Table of bulk modulus and maximum zone-centre phonon frequency without LO shift for crystals of space group C2/m

The following 12 crystals of space group C2/m were calculated with PET-MAD-S 1.6. The program was UPET 0.3.1. The table shows their bulk modulus and maximum zone-centre phonon frequency without LO shift.

```
crystal	bulk modulus (GPa)	max. phonon at Γ, no LO shift (cm⁻¹)
Nb2W2Mo	173	206.1
Ga6SbPSe4	58	235.1
Li3Zn2Bi2	33	280.5
TiNbCN	266	660.4
ZrTi5N6	242	595.2
TaNb5N6	259	586.0
Hf5TiC6	221	695.1
HfWSi4	149	361.3
Y2Al3As2	76	282.8
Zr3HfN4	210	499.4
Sc5InN6	192	628.1
Pb8Te7Se	39	124.5
```

The bulk modulus reaches its maximum for TiNbCN and its minimum for Li3Zn2Bi2. The two values are 266 GPa and 33 GPa. Crystals with a higher maximum zone-centre phonon frequency without LO shift tend to have a higher bulk modulus as well. The rule is not strict. Not every pair follows this. Li3Zn2Bi2 has a maximum zone-centre phonon frequency without LO shift of 280.5 cm⁻¹, and Nb2W2Mo one of 206.1 cm⁻¹. The bulk modulus of Li3Zn2Bi2 is lower, however, at 33 GPa compared with 173 GPa. We may divide the table into two groups. The 5 crystals that contain nitrogen have a mean bulk modulus of 234 GPa. The others have one of 107 GPa.